### Results for estimated Vickers hardness, c-axis lattice thermal conductivity at 300 K, elastic constant C44 and volume per atom of crystals of three elements

Calculated values of the estimated Vickers hardness, c-axis lattice thermal conductivity at 300 K, elastic constant C44 and volume per atom are given below for 13 crystals of three elements. They were obtained with PBEsol, using the unnamed plane-wave code.

| crystal | estimated Vickers hardness (GPa) | c-axis lattice thermal conductivity at 300 K (W/(m K)) | C44 (GPa) | volume per atom (Å³) |
|---|---|---|---|---|
| Ga2In5Sb7 (R3m) | 3.4 | 7 | 19.92 | 32.9 |
| GaIn2Sb3 (I-4m2) | 3.5 | 8 | 29.56 | 32.5 |
| Ga4In3Sb7 (R3m) | 3.7 | 7 | 22.39 | 31.2 |
| Ga3In2Sb5 (R3m) | 3.7 | 7 | 22.59 | 31.0 |
| Ga5InSb6 (P3m1) | 4.2 | 8 | 22.01 | 29.5 |
| GaIn6As7 (R3m) | 4.1 | 13 | 24.34 | 27.4 |
| Ga5Sb4As (R3m) | 4.8 | 16 | 28.97 | 27.4 |
| In2AsP (I-42d) | 4.4 | 35 | 39.13 | 26.7 |
| Ga4In3As7 (R3m) | 5.0 | 11 | 29.80 | 25.0 |
| GaAlAs2 (P3m1) | 6.0 | 21 | 32.26 | 22.7 |
| Al6As5P (P3m1) | 5.9 | 29 | 31.82 | 22.4 |
| Ga6SbP5 (P3m1) | 6.4 | 9 | 36.32 | 21.4 |
| AlGa4P5 (I-4m2) | 7.8 | 33 | 65.19 | 20.2 |

Among the crystals listed, AlGa4P5 has the highest estimated Vickers hardness, at 7.8 GPa, whereas the lowest estimated Vickers hardness, 3.4 GPa, belongs to Ga2In5Sb7. Crystals with a higher estimated Vickers hardness tend to have a smaller volume per atom. An exception is provided by Ga5InSb6 and GaIn6As7. The estimated Vickers hardness is higher for Ga5InSb6, at 4.2 GPa compared with 4.1 GPa, yet the volume per atom of Ga5InSb6 is larger, at 29.5 Å³ compared with 27.4 Å³.